The table below lists change in volume per atom, density of states near the Fermi level, substitution energy and distance to the site's neighbours for 11 copper-doped crystals. All values were calculated at the r2SCAN level with the unnamed plane-wave code.

| crystal | crystal structure | defect | change in volume (%) | DOS within 0.4 eV of the Fermi level (states/eV per atom) | substitution energy (eV) | mean distance to neighbours (Å) |
|---|---|---|---|---|---|---|
| ThNi2B2C | I4/mmm | Cu-doped, cell of 30 atoms | 0.6 | 0.486 | 0.727 | 2.168 |
| V3Co | Pm-3n | Cu-doped, cell of 32 atoms | 0.5 | 1.028 | 0.874 | 2.612 |
| Co5NiS8 | F-43m | Cu-doped, cell of 56 atoms | 0.4 | 0.572 | 0.128 | 2.223 |
| SrNi2Ge | P6_3/mmc | Cu-doped, cell of 32 atoms | 0.4 | 0.560 | 0.210 | 2.455 |
| Al3Ir | P6_3/mmc | Cu-doped, cell of 48 atoms | −0.4 | 0.280 | −0.298 | 2.697 |
| Pt | fcc | Cu-doped, cell of 27 atoms | −0.8 | 1.353 | −0.562 | 2.743 |
| Ag | P6_3/mmc | Cu-doped, cell of 36 atoms | −0.8 | 0.264 | 0.428 | 2.855 |
| Al4Ag3 | I4/mmm | Cu-doped, cell of 35 atoms | −1.0 | 0.286 | 0.397 | 2.858 |
| In2CoAu2 | P3m1 | Cu-doped, cell of 30 atoms | −1.1 | 0.517 | 0.364 | 2.813 |
| AuSn | NiAs type | Cu-doped, cell of 32 atoms | −1.2 | 0.318 | 0.291 | 2.763 |
| LiMg7 | P-6m2 | Cu-doped, +0.5% biaxial strain in the (0001) plane, cell of 24 atoms | −2.0 | 0.337 | 0.390 | 3.063 |

Crystals with a larger change in volume per atom tend to have a smaller distance to the site's neighbours, though not in every case. Cu-doped Ag and Cu-doped AuSn do not follow this tendency. Cu-doped Ag has the larger change in volume per atom (−0.8 % against −1.2 %), but its distance to the site's neighbours (2.855 Å) is larger than that of Cu-doped AuSn (2.763 Å). Only neutral defects are considered. Atoms are exchanged with the pure elements.